**Crystals of space group P4/mmm: Young's modulus, transverse speed of sound and longitudinal speed of sound**

The table lists Young's modulus, transverse speed of sound and longitudinal speed of sound for 18 crystals of space group P4/mmm, calculated with PET-MAD-S 1.6 in UPET. Mean atomic masses come from the formulas, not from the calculations.

```
crystal       Young's modulus (GPa)  transverse speed of sound (km/s)  mean atomic mass (u)  longitudinal speed of sound (km/s)
Sr2VAlO6                      302.2                              4.85                    35                               8.093
W3MoO12                       297.2                              4.28                    52                               7.656
SnPbB12                       206.4                              3.93                    33                               7.142
NbMoC2                        314.6                              3.85                    53                               7.221
Hf2CN                         401.0                              3.56                    96                               5.817
Al2CuIr                       212.0                              2.93                    77                               5.229
NaSc2AgTe3Se                   74.0                              2.27                    85                               4.259
Zr2TiIn                        88.5                              2.23                    86                               4.424
CdSnTeS                        69.1                              2.10                    98                               3.820
ZnPt                          173.8                              2.06                   130                               4.170
MgZn3Sb2S                      55.1                              2.05                    71                               4.039
Ta2NbRu3                      134.4                              1.92                   126                               4.432
LuIn2Si                        79.9                              1.91                   108                               3.586
CsRbClF                        24.1                              1.69                    68                               3.032
Cs2GeSnBr6                     29.4                              1.65                    94                               2.981
InCu2Au                        86.1                              1.63                   110                               3.598
Rb2AgSbI6                      19.0                              1.27                   116                               2.494
LaSnPb2                        39.6                              1.24                   168                               2.533
```

Of all crystals here, Hf2CN has the highest Young's modulus and Rb2AgSbI6 the lowest. A higher Young's modulus is mostly found in crystals whose longitudinal speed of sound is higher. An exception: W3MoO12 has a higher longitudinal speed of sound than Hf2CN (7.656 km/s against 5.817 km/s), while its Young's modulus is lower (297.2 GPa against 401.0 GPa).